This table gives net spin moment per atom and volume per atom for 15 crystals of space group P2/m. They were computed in GPAW at the PBE level.

```
crystal,net moment per atom (μB),volume per atom (Å³)
ZrCrAgTe4,0.4,28.372
NaCrTeS4,0.4,23.821
ZrCrAgS4,0.4,20.669
NaNbCrS4,0.4,20.580
CrCuWS4,0.2,19.385
Cr2CuS4,0.7,16.675
TiCrFe2S4,1.0,14.579
Co4NiPtRu2,1.0,12.421
MnCu5,0.6,12.420
CoRu,0.4,12.282
MnFe7,2.0,11.435
FeNi,1.6,11.406
MnFe3,1.8,11.334
VAlCu4O8,0.0,10.376
HfTi2VN4,0.1,10.079
```

The volume per atom and the net spin moment per atom show no clear relation in this table. The largest volume per atom in the table belongs to ZrCrAgTe4, at 28.372 Å³, and the smallest to HfTi2VN4, at 10.079 Å³. PBE usually gives volumes slightly larger than measured, and therefore densities slightly too low. Not all crystals listed here are known to be makeable, and calculations of this kind cannot show it. Some exist only on paper.